## Calculated Debye temperature, formation energy and bulk modulus of crystals that contain nickel

Calculated values of the Debye temperature, formation energy and bulk modulus are reported for 14 crystals that contain nickel. UPET was used throughout, with PET-OMat-S as the method.

| crystal | elastic Debye temperature (K) | formation energy (eV/atom) | bulk modulus (GPa) |
|---|---|---|---|
| CoNi3Pt4 (P4mm) | 315 | −0.05 | 203.1 |
| FeCoNiPt (P2/m) | 388 | −0.08 | 193.4 |
| CoNi (P4/mmm) | 485 | 0.00 | 193.0 |
| Ni2Pd (Immm) | 375 | 0.03 | 186.2 |
| Co4Ni5Cu3 (Pmm2) | 436 | 0.09 | 184.9 |
| Co2NiPtSi4 (Pm) | 456 | −0.54 | 179.1 |
| MnNi3 (Cu3Au type) | 482 | −0.13 | 178.0 |
| Al2NiCu2Rh3 (Fmm2) | 359 | −0.31 | 177.0 |
| MnFeNi3Ir3 (P-4m2) | 394 | −0.11 | 163.6 |
| NiPdPtSi6 (Imm2) | 202 | −0.32 | 135.7 |
| Al3Fe4Ni (Cmmm) | 419 | −0.20 | 127.5 |
| NiCu2 (fluorite) | 233 | 0.44 | 118.4 |
| NiCu5Sn2 (Amm2) | 298 | −0.03 | 113.6 |
| Mn2Fe2Co10NiPd (I4/mmm) | 434 | 0.04 | 112.6 |

Among the crystals considered, NiCu2 has the highest formation energy, at 0.44 eV/atom, while the lowest formation energy, −0.54 eV/atom, is obtained for Co2NiPtSi4. Within this set, the bulk modulus and the formation energy appear to be unrelated. The bulk modulus of Co2NiPtSi4 and MnNi3 is almost the same (179.1 GPa and 178.0 GPa), but their formation energy differs clearly (−0.54 eV/atom and −0.13 eV/atom). It should be kept in mind that such calculations give no indication of whether every one of these crystals can be synthesized. Some are known only on paper.